### Table of band gaps for crystals of space group C2/m

The table lists the band gaps of 13 crystals of space group C2/m, calculated with HSE06@PBE in GPAW. Structures: relaxed in advance with PBE, not with the method used for these values. Unlike the other columns, the mean atomic mass is fixed by the formula alone.

```
crystal    mean atomic mass (u)  band gap (eV)
Cs4TlF5                      83          5.829
LaNbPb2O6                    74          3.019
Hf2In2O7                     64          4.110
Li2AgBr3                     60          3.885
SiGe2                        58          0.982
YTaO4                        56          5.603
Y2O3                         45          5.758
Ca2SnTeO6                    42          2.198
MgPbC2N4                     39          1.596
Li2AgCl3                     38          4.519
CaBe2AsP                     33          1.332
Li2AgF3                      30          4.012
K4LiAlF8                     24          7.882
```

The band gap is largest for K4LiAlF8, at 7.882 eV, and smallest for SiGe2, at 0.982 eV. The mean atomic mass does not follow the band gap in any clear way here. Averaged over the 3 crystals that contain fluorine, the band gap is 5.908 eV. Over the remaining crystals it is 3.300 eV.